Crystals of space group Cmcm: calculated mean nearest-neighbour distance, density and formation energy

The table lists the mean nearest-neighbour distance, density and formation energy of 18 crystals of space group Cmcm, calculated with PET-OMAD-S in UPET 0.3.1.

| crystal | mean nearest-neighbour distance (Å) | density (g/cm³) | formation energy (eV/atom) |
|---|---|---|---|
| MgAg2 | 2.82 | 7.73 | -0.19 |
| Cu2AuPdSn2 | 2.65 | 10.90 | -0.20 |
| CaAg | 2.98 | 4.78 | -0.31 |
| BaGe2Sn | 2.91 | 6.24 | -0.42 |
| Na2AuAs | 2.75 | 5.95 | -0.45 |
| Na2AuP | 2.66 | 5.39 | -0.45 |
| BaSi | 2.91 | 4.54 | -0.46 |
| SnPb2Se3 | 3.00 | 7.68 | -0.50 |
| HfGe2 | 2.67 | 10.28 | -0.57 |
| Li2AuP | 2.47 | 6.25 | -0.58 |
| BaGe | 3.01 | 5.47 | -0.61 |
| YGa | 2.80 | 5.69 | -0.70 |
| YAlGe | 2.77 | 5.27 | -0.72 |
| BaSn | 3.27 | 5.57 | -0.73 |
| ZrTiGe | 2.66 | 6.57 | -0.73 |
| Zr2HfAlN | 2.37 | 7.92 | -1.07 |
| YSc2In2N5 | 2.26 | 6.41 | -1.08 |
| Cs2InAgBr3Cl3 | 2.82 | 4.55 | -1.34 |

In this set, the formation energy does not follow the mean nearest-neighbour distance in any clear way.

Whether all of these crystals can be made is not shown by the calculations. Some exist only on paper.